Transverse speed of sound, refractive index, static permittivity and elastic constant C11 across a set of crystals that contain bromine

The entries of the following table give the transverse speed of sound, refractive index, static permittivity and elastic constant C11 of 18 crystals that contain bromine, as computed with PBE in VASP.

| crystal | transverse speed of sound (km/s) | long-wavelength refractive index | static relative permittivity | C11 (GPa) |
|---|---|---|---|---|
| Cs2IBr (P4/mmm) | 1.16 | 1.747 | 9.56 | 24 |
| AgBr (rock salt) | 1.17 | 2.425 | 16.70 | 53 |
| Na3LiBr4 (P-43m) | 1.19 | 1.547 | 4.24 | 17 |
| Ba3CaBr8 (Pm-3m) | 1.27 | 1.823 | 11.57 | 50 |
| Cs2BrCl (P4/mmm) | 1.32 | 1.685 | 9.88 | 30 |
| BaBr2 (fluorite) | 1.47 | 1.799 | 8.68 | 44 |
| Rb3BrCl2 (P-3m1) | 1.48 | 1.630 | 9.64 | 25 |
| K2BrCl (P4/mmm) | 1.67 | 1.545 | 6.15 | 43 |
| Mg4PBr5 (P-62m) | 1.85 | 1.944 | 12.20 | 38 |
| CsScPBr (R3m) | 2.00 | 2.480 | 15.07 | 53 |
| RbScPBr (R3m) | 2.18 | 2.440 | 14.26 | 57 |
| Na2BrCl (P4/mmm) | 2.19 | 1.627 | 8.02 | 70 |
| Na4BrCl3 (I4/mmm) | 2.38 | 1.603 | 6.97 | 46 |
| KScPBr (R3m) | 2.43 | 2.444 | 14.22 | 62 |
| NaScPBr (R3m) | 2.49 | 2.557 | 16.53 | 77 |
| Mg2PBr (P3m1) | 2.58 | 2.410 | 13.24 | 92 |
| Li4BrCl3 (R-3m) | 2.77 | 1.756 | 16.65 | 58 |
| Li6BrClO2 (P4/mmm) | 3.80 | 1.839 | 14.97 | 89 |

Among all entries, the highest elastic constant C11 is found for Mg2PBr and the lowest elastic constant C11 for Na3LiBr4, with values of 92 GPa and 17 GPa respectively. The transverse speed of sound and the elastic constant C11 broadly rise together. Where the transverse speed of sound is higher, the elastic constant C11 is usually higher too. Comparing Mg4PBr5 with AgBr shows a departure from the tendency: Mg4PBr5 has the higher transverse speed of sound (1.85 km/s versus 1.17 km/s) but the lower elastic constant C11 (38 GPa versus 53 GPa). For NaScPBr 77 GPa, KScPBr 62 GPa, RbScPBr 57 GPa, CsScPBr 53 GPa, each step down the group of the varying element lowers the elastic constant C11. The 3 crystals that contain caesium have a mean elastic constant C11 of 36 GPa, while the mean for the remaining crystals is 55 GPa.